The table lists the volume per atom, density and lattice parameter b of 9 crystals of space group Fmm2 that contain sulfur, which we calculate with SevenNet-0 in SevenNet 0.13.0. Unlike the other columns, the mean atomic mass follows directly from the formula.

\begin{tabular}{lrrrr}
\hline
crystal & mean atomic mass (u) & volume per atom (Å³) & density (g/cm³) & b (Å) \\
\hline
MgCu2SiSe2S2 & 50.19 & 20.64 & 4.0 & 7.872 \\
MgAg2GeSe2S2 & 66.84 & 24.85 & 4.5 & 8.208 \\
CoCu2SnS4 & 54.12 & 19.66 & 4.6 & 7.671 \\
FeAg2SnS4 & 64.82 & 23.13 & 4.7 & 7.853 \\
ZnAg2GeSe2S2 & 71.98 & 23.94 & 5.0 & 8.029 \\
CdAg2GeSe2S2 & 77.86 & 25.56 & 5.1 & 8.377 \\
Ba6Sr6Pb4S3O & 114.53 & 36.37 & 5.2 & 11.468 \\
Ba6Sr6Pb4SO3 & 112.93 & 33.10 & 5.7 & 11.112 \\
Ag2HgGeSe2S2 & 88.88 & 25.80 & 5.7 & 8.413 \\
\hline
\end{tabular}

- Ba6Sr6Pb4S3O has the largest volume per atom in the table, 36.37 Å³, and CoCu2SnS4 has the smallest volume per atom, 19.66 Å³.
- In most cases, a larger lattice parameter b goes with a larger volume per atom.
- The tendency does not hold for MgCu2SiSe2S2 and FeAg2SnS4. Although MgCu2SiSe2S2 has the larger lattice parameter b of the two, 7.872 Å against 7.853 Å, its volume per atom of 20.64 Å³ is smaller than the 23.13 Å³ of FeAg2SnS4.